**Comparing minimum direct gap, ionisation energy and electron affinity across films with (100) faces**

The table lists 10 films with (100) faces together with their minimum direct gap, ionisation energy and electron affinity. All values were calculated with LDA in SIESTA. The atomic positions and cell shapes had already been relaxed with PBEsol. The present calculations start from those structures.

```
crystal          crystal structure                   film  minimum direct gap (eV)  ionisation energy (eV)  electron affinity (eV)
WO3(100)                    P4/ncc                  5.3 Å                     2.66                   8.465                    5.86
GeO2(100)                   rutile                 17.7 Å                     1.59                   8.396                    6.80
Ga2O3(100)                    C2/m                  6.0 Å                     2.15                   7.377                    5.24
GaInO3(100)                   C2/m                  6.4 Å                     1.90                   7.069                    5.20
MgSiO3(100)                   C2/m                 15.5 Å                     3.14                   6.783                    3.68
Zr3S2O4(100)                     –  8 Å, S at the surface                     1.67                   6.527                    5.32
ZrO2(100)                 P4_2/nmc                 10.8 Å                     3.38                   6.031                    2.67
Sr2ScVO6(100)                 I4/m                  5.5 Å                     2.05                   5.641                    3.60
Na2CdSnTe4(100)              I-42m                  8.2 Å                     1.00                   5.609                    4.62
In3AsN2(100)                  Imm2                  5.6 Å                     0.76                   5.102                    4.53
```

The ionisation energy and the electron affinity tend to move together. A crystal with a higher ionisation energy usually has a larger electron affinity as well. Not every pair fits. Compare ZrO2(100) (ionisation energy 6.031 eV, electron affinity 2.67 eV) with In3AsN2(100) (ionisation energy 5.102 eV, electron affinity 4.53 eV). The ionisation energy is higher for ZrO2(100), and yet the electron affinity is smaller. Of all the crystals here, WO3(100) has the highest ionisation energy, with 8.465 eV. The lowest ionisation energy is found for In3AsN2(100), with 5.102 eV.